# Crystals that contain oxygen: Debye temperature, longitudinal speed of sound, effective hole mass and bulk modulus

For 14 crystals that contain oxygen, the Debye temperature, longitudinal speed of sound, effective hole mass and bulk modulus were calculated with r2SCAN using the unnamed code. The results are given below.

| crystal | structure | elastic Debye temperature (K) | longitudinal speed of sound (km/s) | hole mass (mₑ) | bulk modulus (GPa) |
|---|---|---|---|---|---|
| Ca2In2O5 | C2/c | 434 | 5.9 | 0.76 | 116.94 |
| RbKSn2O3 | R-3m | 274 | 3.8 | 0.24 | 29.73 |
| Ga2CdO4 | I-4 | 316 | 4.8 | 0.85 | 84.37 |
| LiTa2AgO6 | R32 | 460 | 5.7 | 1.92 | 164.43 |
| TiSiO4 | Cmmm | 974 | 10.7 | 1.76 | 269.12 |
| TiSi3O8 | P2/m | 1081 | 11.3 | 1.56 | 288.00 |
| BaO2 | I4/mmm | 346 | 4.8 | 2.87 | 77.38 |
| ZrTiPb2O6 | P4/mmm | 474 | 6.1 | 0.47 | 180.64 |
| BaCa3Sb2O | I4mm | 266 | 4.2 | 0.28 | 39.13 |
| GeO2 | rutile | 768 | 8.5 | 1.29 | 251.57 |
| BaSrZrTiO6 | F-43m | 596 | 7.4 | 1.24 | 174.81 |
| Ge2CO6 | C2 | 483 | 5.8 | 3.48 | 81.33 |
| CuBiO2 | R-3m | 218 | 4.3 | 1.26 | 109.42 |
| Al2MoO6 | P4_2/mnm | 835 | 9.4 | 1.72 | 233.83 |

TiSi3O8 shows the highest Debye temperature, 1081 K, while CuBiO2 shows the lowest Debye temperature, 218 K. The longitudinal speed of sound and the Debye temperature generally rise together across the table. CuBiO2 and RbKSn2O3 run against this tendency: CuBiO2 has the higher longitudinal speed of sound (4.3 km/s against 3.8 km/s), yet its Debye temperature is lower (218 K against 274 K). Averaged over the 4 crystals that contain titanium, the Debye temperature is 781 K, against 440 K for the rest.